## Crystals that contain germanium, calculated volume per atom, formation energy and density

We ran PET-OMAD-S calculations in UPET for 11 crystals that contain germanium. The table shows the resulting volume per atom, formation energy and density. Note on the mass column: these values come from the formulas, not from the calculations.

```json
[
  {"crystal": "Zn2SiGeN4 (P2_1)", "volume per atom (Å³)": 10.8, "mean atomic mass (u)": 36, "formation energy (eV/atom)": -0.63, "density (g/cm³)": 5.536},
  {"crystal": "Zn2SiGeN4 (Pc)", "volume per atom (Å³)": 10.8, "mean atomic mass (u)": 36, "formation energy (eV/atom)": -0.63, "density (g/cm³)": 5.534},
  {"crystal": "CaGeBN (P4/nmm)", "volume per atom (Å³)": 13.8, "mean atomic mass (u)": 34, "formation energy (eV/atom)": -0.56, "density (g/cm³)": 4.147},
  {"crystal": "TiNbSiGe (Cmm2)", "volume per atom (Å³)": 15.5, "mean atomic mass (u)": 60, "formation energy (eV/atom)": -0.46, "density (g/cm³)": 6.455},
  {"crystal": "ZrWGe (Ima2)", "volume per atom (Å³)": 17.0, "mean atomic mass (u)": 116, "formation energy (eV/atom)": -0.28, "density (g/cm³)": 11.314},
  {"crystal": "Ge3SnTe2S2 (P4/mmm)", "volume per atom (Å³)": 24.1, "mean atomic mass (u)": 82, "formation energy (eV/atom)": -0.09, "density (g/cm³)": 5.646},
  {"crystal": "GeS2 (rutile)", "volume per atom (Å³)": 19.6, "mean atomic mass (u)": 46, "formation energy (eV/atom)": -0.09, "density (g/cm³)": 3.861},
  {"crystal": "Si5Ge7 (P3)", "volume per atom (Å³)": 21.5, "mean atomic mass (u)": 54, "formation energy (eV/atom)": 0.01, "density (g/cm³)": 4.184},
  {"crystal": "Si10GeC (Cm)", "volume per atom (Å³)": 18.4, "mean atomic mass (u)": 30, "formation energy (eV/atom)": 0.12, "density (g/cm³)": 2.745},
  {"crystal": "Si7Ge3C4 (Cm)", "volume per atom (Å³)": 14.0, "mean atomic mass (u)": 33, "formation energy (eV/atom)": 0.14, "density (g/cm³)": 3.914},
  {"crystal": "Ge3Sn4C (P-43m)", "volume per atom (Å³)": 24.9, "mean atomic mass (u)": 88, "formation energy (eV/atom)": 0.33, "density (g/cm³)": 5.876}
]
```

A higher formation energy mostly goes with a larger volume per atom here. The tendency does not hold for Si7Ge3C4 compared with Ge3SnTe2S2. Si7Ge3C4 has the higher formation energy, 0.14 eV/atom against -0.09 eV/atom. Its volume per atom of 14.0 Å³ is still smaller than the 24.1 Å³ of Ge3SnTe2S2.